Calculation results for crystals that contain indium, Poisson's ratio, longitudinal speed of sound and volume per atom

Below are 12 crystals that contain indium. For each, the Poisson's ratio, longitudinal speed of sound and volume per atom were calculated. The calculations used SevenNet-l3i5 in SevenNet.

| crystal | Poisson's ratio | longitudinal speed of sound (km/s) | volume per atom (Å³) |
|---|---|---|---|
| Sc4InN5 (C2/m) | 0.2476 | 8.19 | 11.8 |
| MgIn2GeO6 (R3) | 0.2846 | 6.27 | 11.5 |
| AlGa2InO6 (Pm) | 0.3369 | 6.23 | 11.5 |
| In4Si2GeSnO14 (Cm) | 0.3219 | 5.72 | 13.3 |
| ScAlGaInS6 (R3) | 0.3452 | 5.72 | 20.0 |
| GaIn2BiO6 (R3) | 0.3444 | 5.31 | 13.3 |
| LaInCu2O4 (C2/m) | 0.3830 | 4.93 | 16.2 |
| Al4In4SbAs3P4 (Cm) | 0.2757 | 4.83 | 25.7 |
| MnIn4Ni8Re3 (Pm-3m) | 0.4001 | 4.15 | 14.1 |
| AlInSbN (R3m) | 0.3924 | 3.99 | 22.3 |
| In8Sb6AsP (Imm2) | 0.3386 | 3.39 | 34.4 |
| InAg9SnSb (P4mm) | 0.4341 | 3.11 | 19.6 |

In most pairs of crystals, the one with the higher Poisson's ratio has the lower longitudinal speed of sound. ScAlGaInS6 is an exception. Its Poisson's ratio is higher than that of Al4In4SbAs3P4, 0.3452 against 0.2757. Yet its longitudinal speed of sound is higher, 5.72 km/s against 4.83 km/s. ScAlGaInS6 and In8Sb6AsP have nearly the same Poisson's ratio, 0.3452 and 0.3386. Their longitudinal speed of sound differs clearly, 5.72 km/s against 3.39 km/s.

Calculations of this kind do not show whether all these crystals can be made. Some exist only on paper.